# Table of elastic constant C33, Debye temperature and volume per atom for crystals of space group R32

The following table holds calculated values of the elastic constant C33, Debye temperature and volume per atom for 12 crystals of space group R32. The calculations were done with MACE-MPA-0+D3(BJ) in MACE.

```
crystal  C33 (GPa)  elastic Debye temperature (K)  volume per atom (Å³)
MgGeO3         328                          692.8                   9.8
ScAl5N6        284                          837.1                  10.2
AlInO3         283                          588.3                  10.7
Al5GaN6        268                          834.6                   9.9
MgHfO3         255                          482.4                  11.5
YGaO3          219                          483.7                  12.3
CdSnO3         190                          373.5                  13.1
YInO3          180                          423.0                  14.0
AlGaS3         168                          407.4                  17.6
AlInS3         147                          351.0                  19.4
YAlS3          132                          382.8                  20.6
AlInSe3        106                          227.6                  22.8
```

The highest elastic constant C33 in the table is found for MgGeO3 (328 GPa), and the lowest for AlInSe3 (106 GPa). The elastic constant C33 and the volume per atom broadly run in opposite directions: the crystals with a higher elastic constant C33 mostly have a smaller volume per atom.

This does not hold for ScAl5N6 and Al5GaN6. The elastic constant C33 of ScAl5N6 is higher (284 GPa against 268 GPa), but its volume per atom is larger, at 10.2 Å³ against 9.9 Å³. When one element is exchanged for heavier members of the same group, as in AlInO3 283 GPa, AlInS3 147 GPa, AlInSe3 106 GPa, the elastic constant C33 falls at each step. For the 3 crystals that contain sulfur, the mean elastic constant C33 is 149 GPa. For the remaining ones, it is 235 GPa.